The following table summarises the gap between filled and empty levels and maximum atomic spin moment of 11 point defects in crystals that contain sulfur, each calculated with rVV10 as implemented in VASP 6.6.1.

| crystal | crystal structure | defect | gap between filled and empty levels (eV) | max. spin moment of an atom (μB) |
|---|---|---|---|---|
| NiPS3 | C2/m | C interstitial, cell of 31 atoms | 0.00 | 1.07 |
| CoC2S2N2 | C2/m | S vacancy, cell of 27 atoms | 0.00 | 0.89 |
| WMo3Te4S4 | P3m1 | Fe-doped, cell of 36 atoms | 0.00 | 1.44 |
| GeSnS3 | P2_1/c | Br-doped, cell of 40 atoms | 0.16 | 0.19 |
| CrMoS4 | P-6m2 | 25% As | 0.00 | 0.97 |
| S | P3_221 | Co-doped, cell of 27 atoms | 0.43 | 0.96 |
| MnSbS3 | R-3 | S vacancy, cell of 29 atoms | 0.21 | 3.27 |
| Sn2SeS | Pmn2_1 | 12.5% Al | 0.16 | 0.15 |
| WS2 | P6_3/mmc | Fe-doped, cell of 24 atoms | 0.00 | 1.78 |
| ZrS3 | P2_1/m | 25% V, +2% biaxial strain in the (001) plane | 0.64 | 1.12 |
| Sb2S3 | Pnma | As-doped, cell of 40 atoms | 0.26 | 0.28 |

Knowing the maximum atomic spin moment of a crystal in this set tells one little about its gap between filled and empty levels. The maximum atomic spin moment hardly distinguishes CrMoS4 with 25% As (0.97 μB) from Co-doped S (0.96 μB), but the gap between filled and empty levels does: 0.00 eV against 0.43 eV.